## Calculated ionisation energy, minimum direct gap and electron affinity of films that contain cadmium

Listed: ionisation energy, minimum direct gap and electron affinity of 7 films that contain cadmium, computed with WC in GPAW 26.7.0. Relaxation of the structures was done earlier, with PBE, a different method.

<table>
<tr><th>crystal</th><th>crystal structure</th><th>film</th><th>ionisation energy (eV)</th><th>minimum direct gap (eV)</th><th>electron affinity (eV)</th></tr>
<tr><td>SrCd2P2(0001)</td><td>P-3m1</td><td>7.3 Å</td><td>4.3</td><td>0.631</td><td>3.65</td></tr>
<tr><td>CdTe(10-10)</td><td>P3_221</td><td>13.3 Å</td><td>4.6</td><td>1.081</td><td>3.61</td></tr>
<tr><td>CdSiN2(11-20)</td><td>R3m</td><td>9.5 Å</td><td>5.1</td><td>0.375</td><td>4.75</td></tr>
<tr><td>MgZn2CdTe4(010)</td><td>Cm</td><td>6.7 Å</td><td>5.4</td><td>1.804</td><td>3.59</td></tr>
<tr><td>CdSe(110)</td><td>zinc blende</td><td>11.0 Å</td><td>5.7</td><td>1.170</td><td>4.55</td></tr>
<tr><td>Cd2HgSeS2(11-20)</td><td>P3m1</td><td>4.3 Å</td><td>5.8</td><td>1.684</td><td>4.14</td></tr>
<tr><td>Cd2SeS(11-20)</td><td>R3m</td><td>4.3 Å</td><td>5.9</td><td>1.970</td><td>3.95</td></tr>
</table>

A larger minimum direct gap mostly goes with a higher ionisation energy here. Against this trend, the ionisation energy of SrCd2P2(0001) (4.3 eV) is lower than that of CdSiN2(11-20) (5.1 eV), even though the minimum direct gap of SrCd2P2(0001) (0.631 eV) is larger than that of CdSiN2(11-20) (0.375 eV). At 1.970 eV, the minimum direct gap of Cd2SeS(11-20) is the largest in the table. The smallest is that of CdSiN2(11-20), at 0.375 eV. The mean minimum direct gap is 1.608 eV for the 3 crystals that contain selenium and 0.973 eV for all others.